**Calculated work function, surface energy and density of states near the Fermi level for films that contain hafnium**

We consider 11 films that contain hafnium. Their work function, surface energy and density of states near the Fermi level were calculated with the unnamed plane-wave code at the r2SCAN level and are listed below.

| crystal | crystal structure | film | work function (eV) | surface energy (J/m²) | DOS within 0.2 eV of the Fermi level (states/eV per atom) |
|---|---|---|---|---|---|
| Hf3Si2(101) | P4/mbm | 9.6 Å | 3.7 | 2.49 | 0.73 |
| Zr3HfN4(100) | Imm2 | 6.3 Å | 3.9 | 2.53 | 0.51 |
| HfTiSi2Ge2(110) | F222 | 6.4 Å | 4.7 | 1.54 | 0.41 |
| HfVSi4(010) | Amm2 | 8.9 Å | 4.5 | 1.75 | 0.46 |
| Y4HfN5(110) | I4/m | 5.3 Å | 2.3 | 1.88 | 0.29 |
| HfWO4(010) | Pmn2_1 | 9.8 Å | 5.1 | 1.34 | 0.32 |
| HfTi5N6(100) | C2/m | 6.5 Å | 2.8 | 1.73 | 0.36 |
| ZrHfCN(11-20) | R3m | 9.7 Å | 3.1 | 3.32 | 0.34 |
| HfVO4(010) | Cmmm | 9.9 Å | 5.1 | 0.96 | 0.21 |
| ZrHfNbN3(11-20) | P3m1 | 7.9 Å | 3.2 | 2.65 | 0.46 |
| HfMoN2(11-20) | P-6m2 | 7.4 Å | 4.0 | 1.66 | 0.65 |

The surface energy is highest for ZrHfCN(11-20), at 3.32 J/m², and lowest for HfVO4(010), at 0.96 J/m². A tendency can be seen in the table: a larger work function mostly comes with a lower surface energy. Compare Zr3HfN4(100) with HfTi5N6(100). The work function is larger for Zr3HfN4(100) (3.9 eV, against 2.8 eV), while the surface energy of Zr3HfN4(100) is higher (2.53 J/m², against 1.73 J/m²). The 3 crystals that contain zirconium have a mean surface energy of 2.83 J/m², while the others have one of 1.67 J/m².